For 13 crystals of space group P4/mbm, the table gives the volume per atom and density as calculated with PBE. The calculations were run in VASP. The mean atomic mass follows from the formula of each crystal, so it is known before any calculation is run.

| crystal | volume per atom (Å³) | density (g/cm³) | mean atomic mass (u) |
|---|---|---|---|
| Be3H2 | 6.39 | 1.5 | 6 |
| Ta2H3 | 9.42 | 12.9 | 73 |
| LiAlH3 | 9.77 | 1.3 | 7 |
| Li3H2 | 10.07 | 0.8 | 5 |
| Al2C3 | 10.83 | 2.8 | 18 |
| Ca2SiN2 | 13.41 | 3.4 | 27 |
| CaSc2N2 | 13.62 | 3.9 | 32 |
| CaH3 | 16.91 | 1.1 | 11 |
| Ta2Sn3 | 21.86 | 10.9 | 144 |
| Hf2SnTe2 | 24.35 | 10.0 | 146 |
| K3C2 | 29.69 | 1.6 | 28 |
| Zn2Br3 | 30.97 | 4.0 | 74 |
| NaPtI3 | 33.22 | 6.0 | 120 |

Across most of the table, the crystals with a higher mean atomic mass are also the ones with a larger volume per atom. CaH3 and Ta2H3 are one counterexample. The mean atomic mass of Ta2H3 (73 u) is higher than that of CaH3 (11 u), but the volume per atom of Ta2H3 (9.42 Å³) is smaller than that of CaH3 (16.91 Å³).

The crystals Ta2H3 and Zn2Br3 have nearly the same mean atomic mass, 73 u and 74 u, but clearly different values of the volume per atom, 9.42 Å³ and 30.97 Å³. The volume per atom ranges from 6.39 Å³ for Be3H2 to 33.22 Å³ for NaPtI3.